Exercise: comparing distance to the site's neighbours and maximum gap near the Fermi level across barium-doped crystals

The table below lists the distance to the site's neighbours and maximum gap near the Fermi level of 10 barium-doped crystals, all calculated with PBEsol in VASP.

<table>
<tr><th>crystal</th><th>crystal structure</th><th>defect</th><th>mean distance to neighbours (Å)</th><th>max. gap near the Fermi level (eV)</th></tr>
<tr><td>Rb2KAu3Sb2</td><td>R-3m</td><td>Ba-doped, cell of 32 atoms</td><td>4.01</td><td>0.8</td></tr>
<tr><td>K3Au3Sb2</td><td>R-3m</td><td>Ba-doped, cell of 32 atoms</td><td>3.64</td><td>0.9</td></tr>
<tr><td>Rb2Ca2SbAs</td><td>P4mm</td><td>Ba-doped, +1.5% biaxial strain in the (001) plane, cell of 24 atoms</td><td>4.02</td><td>1.3</td></tr>
<tr><td>KMgP</td><td>P4/nmm</td><td>Ba-doped, cell of 24 atoms</td><td>3.54</td><td>1.7</td></tr>
<tr><td>SrTiO3</td><td>I4/mcm</td><td>Ba-doped, cell of 40 atoms</td><td>2.79</td><td>1.8</td></tr>
<tr><td>ZrTi2Pb3O9</td><td>Pm</td><td>Ba-doped, cell of 30 atoms</td><td>2.75</td><td>2.1</td></tr>
<tr><td>Rb2SnCl6</td><td>Fm-3m</td><td>Ba-doped, cell of 36 atoms</td><td>3.40</td><td>2.2</td></tr>
<tr><td>KLaSiS4</td><td>P2_1/m</td><td>Ba-doped, cell of 28 atoms</td><td>3.12</td><td>2.2</td></tr>
<tr><td>KLiTa2O6</td><td>R3</td><td>Ba-doped, cell of 40 atoms</td><td>2.80</td><td>2.4</td></tr>
<tr><td>SrO</td><td>rock salt</td><td>Ba-doped, cell of 32 atoms</td><td>2.65</td><td>2.9</td></tr>
</table>

On the whole, the maximum gap near the Fermi level decreases as the distance to the site's neighbours increases. Check Ba-doped Rb2SnCl6 and Ba-doped SrTiO3 for yourself. Ba-doped Rb2SnCl6 has the larger distance to the site's neighbours (3.40 Å, against 2.79 Å for Ba-doped SrTiO3), yet its maximum gap near the Fermi level (2.2 eV) is larger than that of Ba-doped SrTiO3 (1.8 eV). We see the same departure from the trend for Ba-doped KLiTa2O6 and Ba-doped ZrTi2Pb3O9. Although Ba-doped KLiTa2O6 has a larger distance to the site's neighbours than Ba-doped ZrTi2Pb3O9 (2.80 Å versus 2.75 Å), its maximum gap near the Fermi level (2.4 eV) is larger than that of Ba-doped ZrTi2Pb3O9 (2.1 eV). The distance to the site's neighbours ranges from 2.65 Å for Ba-doped SrO up to 4.02 Å for Ba-doped Rb2Ca2SbAs. Splitting the table helps: the 3 crystals that contain antimony average 3.89 Å in distance to the site's neighbours, while the others average 3.01 Å.